A table of elastic constant C12, minimum optical phonon frequency and shear modulus for crystals that contain aluminium

All values in the table are calculated results: the elastic constant C12, minimum optical phonon frequency and shear modulus of 16 crystals that contain aluminium, obtained with SevenNet-l3i5 in SevenNet 0.13.0.

| crystal | structure | C12 (GPa) | min. optical phonon at Γ (cm⁻¹) | shear modulus (GPa) |
|---|---|---|---|---|
| Zr5Al2C3 | R-3m | 86 | 53.4 | 73.25 |
| Zn2AlInO5 | P6_3/mmc | 121 | 38.4 | 52.45 |
| CrAl5CuW | P4/mmm | 167 | 95.4 | 37.58 |
| AlGa2As3 | P3m1 | 42 | 58.0 | 29.58 |
| Ta5AlSiC3 | R3m | 131 | 47.1 | 81.74 |
| AlRu2Mo | Heusler | 227 | 111.3 | 63.54 |
| Al2PbB2O7 | R32 | 61 | 49.1 | 29.33 |
| MnAlCoNi | P4mm | 207 | 181.2 | 50.20 |
| Al2CdGeO6 | R3 | 156 | 114.8 | 87.82 |
| Al2CuAgO4 | P-6m2 | 85 | 53.7 | 55.99 |
| Ti3AlO6 | R3 | 174 | 173.7 | 62.22 |
| AlInTe2 | R-3m | 19 | 51.6 | 13.69 |
| Al5Cu3Ru2 | P4/mmm | 137 | 59.5 | 42.05 |
| Al2GaIn2P5 | R3m | 37 | 45.3 | 36.10 |
| Zr3Al3Ag2Pd | P-62m | 104 | 76.7 | 27.66 |
| Al5In2Sb7 | I-4m2 | 26 | 26.6 | 15.36 |

Looking at the minimum optical phonon frequency, the two ends are MnAlCoNi (181.2 cm⁻¹) and Al5In2Sb7 (26.6 cm⁻¹). Most of the time, the crystals whose minimum optical phonon frequency is higher are also the ones whose elastic constant C12 is higher. AlGa2As3 and Zn2AlInO5 depart from this pattern. The minimum optical phonon frequency is higher for AlGa2As3 (58.0 cm⁻¹) than for Zn2AlInO5 (38.4 cm⁻¹), yet the elastic constant C12 of AlGa2As3, at 42 GPa, is lower than the 121 GPa found for Zn2AlInO5. Al2CuAgO4 and Ta5AlSiC3 also break the pattern: Al2CuAgO4 has the higher minimum optical phonon frequency (53.7 cm⁻¹ against 47.1 cm⁻¹), yet its elastic constant C12 of 85 GPa is lower than the 131 GPa of Ta5AlSiC3. On average, the minimum optical phonon frequency is 40.5 cm⁻¹ for the 4 crystals that contain indium and 89.5 cm⁻¹ for the rest.